The minimum direct gaps of crystals that contain gallium from calculation

We calculated the minimum direct gaps of 13 crystals that contain gallium with optB86b-vdW in VASP 6.6.1. The table collects the results. Structural relaxation was carried out beforehand with PBEsol. The column of mean atomic mass comes from the formula, not from the calculations.

```
crystal             mean atomic mass (u)  minimum direct gap (eV)
ScGaO3 (R-3)                        32.5                      4.4
Ga2O3 (R-3c)                        37.5                      3.0
GaAlN2 (R-3m)                       31.2                      2.9
AlGaCu2O4 (P-3m1)                   36.0                      2.2
GaN (wurtzite)                      41.9                      1.9
AlGaS3 (R-3)                        38.6                      1.9
Al2GaInP4 (R3m)                     45.3                      1.3
AlGa3In2P6 (Cm)                     54.3                      1.2
YScGaN3 (I4mm)                      40.9                      0.7
Ga3AlAs4 (Amm2)                     67.0                      0.6
GaIn6P7 (R3m)                       69.7                      0.5
GaTlTeSe (Fmmm)                    120.2                      0.3
AlGa2InAs4 (P-4m2)                  72.6                      0.3
```

Crystals with a larger minimum direct gap tend to have a lower mean atomic mass. Compared with YScGaN3, Al2GaInP4 has the larger minimum direct gap (1.3 eV against 0.7 eV), yet its mean atomic mass is higher, at 45.3 u against 40.9 u. Crystals that contain oxygen (3 in the table) average 3.2 eV in minimum direct gap, the others 1.2 eV.

These calculations do not show whether all of these crystals can be made, and some exist only on paper.